We calculated densities of states near the Fermi level for 6 crystals of space group P4/mmm. The method was PBEsol, and the program was FLEUR. These calculations start from structures already relaxed with r2SCAN. The formula of each crystal fixes its mean atomic mass. The calculations play no part in it.

| crystal | DOS within 0.2 eV of the Fermi level (states/eV per atom) | mean atomic mass (u) |
|---|---|---|
| ScP2S4I | 0.29 | 45.3 |
| Ba2SnPbO6 | 0.23 | 69.7 |
| CdCu | 0.26 | 88.0 |
| AlCd7 | 0.34 | 101.7 |
| Zn3SnTe4 | 0.31 | 103.2 |
| Ta3In | 0.57 | 164.4 |

- Crystals with a higher density of states near the Fermi level mostly have a higher mean atomic mass as well.
- The tendency does not hold for ScP2S4I and Ba2SnPbO6. ScP2S4I has a higher density of states near the Fermi level (0.29 states/eV per atom vs. 0.23 states/eV per atom). Its mean atomic mass is nonetheless lower (45.3 u vs. 69.7 u).
- The highest density of states near the Fermi level belongs to Ta3In. The lowest belongs to Ba2SnPbO6.